This report covers 14 crystals of space group Pm. Their densities of states near the Fermi level were obtained from LDA calculations carried out with GPAW. The crystal structures were relaxed beforehand with rev-vdW-DF2, a different method from the one used for these values. We list the mean atomic mass as well, but it is fixed by the formula and not computed in these runs.

| crystal | DOS within 0.2 eV of the Fermi level (states/eV per atom) | mean atomic mass (u) |
|---|---|---|
| YVS6 | 0.305 | 41.5 |
| TaMoTe4 | 0.590 | 131.2 |
| TaMoSe4 | 0.553 | 98.8 |
| Cd2Sn2Se3S | 0.126 | 91.4 |
| VSnSe2S2 | 0.500 | 65.3 |
| TaMoS4 | 0.452 | 67.5 |
| TaMoO4 | 0.299 | 56.8 |
| ZrPtTe2S2 | 0.210 | 100.9 |
| MnGeSeS | 0.315 | 59.6 |
| Mn2Ge2TeSe3 | 0.346 | 77.5 |
| CdSnSeS | 0.096 | 85.5 |
| Cd4Te2SeS | 0.263 | 102.0 |
| Zn3SnTe2Se2 | 0.283 | 91.0 |
| CuGeSeS | 0.426 | 61.8 |

For this set of crystals there is no obvious connection between the density of states near the Fermi level and the mean atomic mass.